Below are 8 films that contain germanium with their minimum direct gap, electron affinity and ionisation energy. All values are calculated: vdW-DF2, run in SIESTA. Before computing the values, I relaxed the structures with PBE.

| crystal | crystal structure | film | minimum direct gap (eV) | electron affinity (eV) | ionisation energy (eV) |
|---|---|---|---|---|---|
| SiGe2(100) | I-4m2 | 4.0 Å, H-capped | 2.0 | 3.3 | 5.3 |
| SiGe(001) | Pmma | 16.8 Å, H-capped | 1.1 | 4.1 | 5.0 |
| GeSnS2(010) | Cm | 5.9 Å | 1.1 | 4.1 | 4.9 |
| ZnGeSeC(11-20) | R3m | 7.1 Å | 0.7 | 4.5 | 5.1 |
| SiGeO4(110) | C222_1 | 10.2 Å | 3.8 | 4.9 | 8.6 |
| ZnGeN2(11-20) | R3m | 6.4 Å | 0.7 | 5.2 | 5.9 |
| GeSnO4(010) | Cmmm | 10.0 Å | 0.7 | 6.7 | 7.4 |
| TiGeO4(010) | Cmmm | 13.0 Å | 1.3 | 6.7 | 8.0 |

Crystals with a higher ionisation energy mostly have a larger electron affinity too. One exception: SiGeO4(110) has a higher ionisation energy than GeSnO4(010), 8.6 eV against 7.4 eV, but its electron affinity is smaller, 4.9 eV against 6.7 eV. Crystals that contain oxygen (3 of them) show a mean electron affinity of 6.1 eV. The others show 4.2 eV.